In the unnamed code, with r2SCAN, the net spin moments per atom were calculated for 17 crystals of space group P3m1, and the table reports the results. Structures used here come from an earlier relaxation with rVV10. From the formula alone follows the mean atomic mass, which is therefore not a calculated quantity.

```
crystal       mean atomic mass (u)  net moment per atom (μB)
ReMoSe3S                      91.9                     0.161
Re3WTe6Se2                   138.8                     0.236
Ti3VSe2S6                     45.4                     0.077
Mg2FeBr5Cl                    59.9                     0.444
Re3WTe3Se5                   126.7                     0.232
VGe2BiS5                      62.8                     0.223
VW3Se2S6                      79.4                     0.081
TaVSn2TeSeS6                  72.4                     0.100
VMoSe3S                       69.3                     0.166
V2Sn2TeSeS6                   61.5                     0.183
Cd2FeBr5Cl                    79.5                     0.444
VGe2SbTe5                    106.2                     0.235
FeNi2Br5Cl                    67.6                     0.889
VRe3Se2S6                     80.0                     0.277
Re2SeS3                       91.3                     0.273
VMoTe3S                       93.6                     0.165
VGe2SbS5                      53.1                     0.223
```

The net spin moment per atom gives no clear indication of the mean atomic mass here. At 0.889 μB, the net spin moment per atom of FeNi2Br5Cl is the largest in the set. That of Ti3VSe2S6, 0.077 μB, is the smallest. Averaged over the 3 crystals that contain iron, the net spin moment per atom comes to 0.592 μB. For the others the mean is 0.188 μB.